# Crystals of space group Pm: formation energy and mean nearest-neighbour distance

The table covers 13 crystals of space group Pm. Their formation energy and mean nearest-neighbour distance were obtained from calculations with rev-vdW-DF2 in CP2K. Mean atomic masses are taken from the chemical formula, not calculated. Synthesisability is outside the scope of these calculations, and some entries are hypothetical.

| crystal | formation energy (eV/atom) | mean nearest-neighbour distance (Å) | mean atomic mass (u) |
|---|---|---|---|
| GaIn3N4 | -0.1305 | 2.0777 | 59 |
| Mo4SiGe7 | -0.1518 | 2.6061 | 77 |
| ScGe4Bi3Te10 | -0.3085 | 2.8770 | 124 |
| Ta5Pt3Si8 | -0.3275 | 2.4908 | 107 |
| Ge4Se3S | -0.3402 | 2.5637 | 70 |
| ReSeS | -0.3509 | 2.4394 | 99 |
| Cd5HgS6 | -0.6584 | 2.5645 | 80 |
| Nb3AlGa2N8 | -0.7797 | 1.9331 | 40 |
| NbW3Se2S6 | -0.8184 | 2.4577 | 83 |
| Ti4Te5Se3 | -0.8794 | 2.6540 | 89 |
| NbW3S8 | -0.9056 | 2.4344 | 75 |
| Nb3Al3N8 | -1.0864 | 1.9079 | 34 |
| GaAl3N4 | -1.3618 | 1.9058 | 26 |

- The largest mean nearest-neighbour distance belongs to ScGe4Bi3Te10 and the smallest mean nearest-neighbour distance to GaAl3N4.
- Where the mean atomic mass is higher, the mean nearest-neighbour distance is usually larger too.
- ReSeS has a higher mean atomic mass than Mo4SiGe7, 99 u against 77 u, but a smaller mean nearest-neighbour distance, 2.4394 Å against 2.6061 Å. This runs against the trend.